The effective electron mass, lattice parameter a and band gap of crystals of space group P-6m2 that contain selenium

Here we collect 9 crystals of space group P-6m2 that contain selenium and list their effective electron mass, lattice parameter a and band gap. All values were calculated with rev-vdW-DF2, using VASP 6.6.1.

| crystal | electron mass (mₑ) | a (Å) | band gap (eV) |
|---|---|---|---|
| WMo3Se8 | 0.574 | 3.3026 | 0.82 |
| AlSe | 0.726 | 3.7629 | 1.19 |
| In2SeS | 0.087 | 3.9727 | 0.39 |
| CrWSe4 | 1.420 | 3.2543 | 0.32 |
| W3MoSe8 | 0.537 | 3.3024 | 0.89 |
| Ga2SeS | 0.152 | 3.6960 | 0.96 |
| GaSe | 0.096 | 3.7913 | 0.66 |
| Al2SeS | 0.506 | 3.6660 | 1.24 |
| Mo2Te3Se | 0.667 | 3.4734 | 0.33 |

If we sort the table by effective electron mass, CrWSe4 comes out on top with 1.420 mₑ and In2SeS at the bottom with 0.087 mₑ. As a rule, the crystals with a larger lattice parameter a have a smaller effective electron mass, though the rule is not strict. AlSe and W3MoSe8 run against this: AlSe has the larger lattice parameter a (3.7629 Å against 3.3024 Å), yet its effective electron mass is larger (0.726 mₑ against 0.537 mₑ).